For 11 crystals that contain bismuth, I computed the net spin moments per atom with CP2K at the LDA level, and the results are collected in the following table. I took the structures from an earlier relaxation with PBEsol. Unlike the other columns, the mean atomic mass was not calculated but derived from the formula of each crystal.

| crystal | net moment per atom (μB) | mean atomic mass (u) |
|---|---|---|
| Sc2FeBiO6 (R3) | 0.50 | 45.07 |
| ScMn2BiO6 (R3) | 0.80 | 45.98 |
| TiFe2BiO6 (R3) | 0.90 | 46.45 |
| MnFeBiSbO6 (R3) | 0.71 | 53.75 |
| LaTi2BiO6 (Pmm2) | 0.00 | 53.96 |
| LaScFeBiO6 (R3) | 0.50 | 54.47 |
| CrCoBi2O6 (P4mm) | 0.00 | 62.49 |
| MnCoBi2O6 (P4mm) | 0.43 | 62.78 |
| CaMnBiBr (Pmm2) | 1.23 | 95.97 |
| CaMnBi2 (P4/nmm) | 0.00 | 128.24 |
| MnCrBi2 (Pnnm) | 1.61 | 131.22 |

Across this set, the net spin moment per atom gives no reliable indication of the mean atomic mass. The mean net spin moment per atom is 0.48 μB for the 8 crystals that contain oxygen and 0.95 μB for the others.

Not all of these crystals are necessarily possible to make, and calculations of this kind do not settle the question. Some exist only on paper.